# Formation energy, bulk modulus and Poisson's ratio in crystals that contain cobalt

The following table contains calculated formation energy, bulk modulus and Poisson's ratio for 10 crystals that contain cobalt. The calculations used SevenNet-l3i5 as implemented in SevenNet. Unlike the other columns, the mean atomic mass is obtained directly from the formula and not from the calculations.

\begin{tabular}{lrrrrr}
\hline
crystal & structure & mean atomic mass (u) & formation energy (eV/atom) & bulk modulus (GPa) & Poisson's ratio \\
\hline
Al4CoIr2 & R-3m & 79 & -0.81 & 176.2 & 0.385 \\
CoAg4PdSn2 & Pm & 104 & -0.02 & 105.3 & 0.415 \\
MgCo4Ge & P-6m2 & 55 & 0.02 & 147.6 & 0.336 \\
Co2NiCu & P2/m & 60 & 0.05 & 199.5 & 0.328 \\
CoCuSn8 & C222 & 107 & -0.04 & 52.5 & 0.412 \\
CoNiCu2 & P4mm & 61 & 0.02 & 199.5 & 0.341 \\
Fe2CoPt & P4/mmm & 91 & -0.19 & 233.9 & 0.361 \\
Mg3CdCo2Te6 & Pm & 89 & -0.36 & 33.5 & 0.382 \\
CrFeCo6Si8 & R3 & 43 & -0.57 & 191.7 & 0.327 \\
CrFeCoMo3B4 & Pm & 50 & -0.41 & 295.7 & 0.332 \\
\hline
\end{tabular}

The Poisson's ratio ranges from 0.327 for CrFeCo6Si8 to 0.415 for CoAg4PdSn2. In general, the mean atomic mass is higher where the Poisson's ratio is higher.

Al4CoIr2 and Fe2CoPt are one exception. Al4CoIr2 has the higher Poisson's ratio of the two, 0.385 compared with 0.361, while its mean atomic mass, 79 u, is lower than that of Fe2CoPt, 91 u. The 3 crystals that contain iron have a mean Poisson's ratio of 0.340, the others a mean of 0.371.